Table of work function, mean nearest-neighbour distance and density of states near the Fermi level for films that contain titanium

Calculations with PBE in Quantum ESPRESSO supplied the work function, mean nearest-neighbour distance and density of states near the Fermi level of the 10 films that contain titanium shown in the table.

| crystal | crystal structure | film | work function (eV) | mean nearest-neighbour distance (Å) | DOS within 0.2 eV of the Fermi level (states/eV per atom) |
|---|---|---|---|---|---|
| Ti3NbN4(100) | I4/mmm | 4.3 Å | 2.7 | 2.084 | 0.5 |
| TiN(001) | rock salt | 6.4 Å | 2.9 | 2.061 | 0.4 |
| Ti5Al3Ge2(110) | – | 10 Å, Ge at the surface | 3.7 | 2.804 | 0.8 |
| TiNbMo2(001) | – | 10 Å, Nb at the surface | 3.7 | 2.620 | 1.2 |
| Ti2PBr(11-20) | P-6m2 | 6.7 Å | 3.8 | 2.445 | 0.9 |
| TiSi(010) | Pnma | 7.3 Å | 3.9 | 2.455 | 0.7 |
| TiVC2(11-20) | R-3m | 9.0 Å | 4.0 | 2.021 | 0.5 |
| Ti3Sn(001) | Cmcm | 7.1 Å | 4.2 | 2.822 | 1.9 |
| TiGa3(100) | I4/mmm | 9.5 Å | 4.4 | 2.705 | 0.7 |
| Ti2CoNiSi2(100) | Pmn2_1 | 7.3 Å | 4.4 | 2.346 | 1.1 |

The density of states near the Fermi level ranges from 0.4 states/eV per atom for TiN(001) to 1.9 states/eV per atom for Ti3Sn(001). Where the density of states near the Fermi level is higher, the mean nearest-neighbour distance is usually larger too. Take Ti2CoNiSi2(100) and TiGa3(100). The density of states near the Fermi level of Ti2CoNiSi2(100) is higher, 1.1 states/eV per atom against 0.7 states/eV per atom, but its mean nearest-neighbour distance, 2.346 Å, is smaller than that of TiGa3(100), 2.705 Å.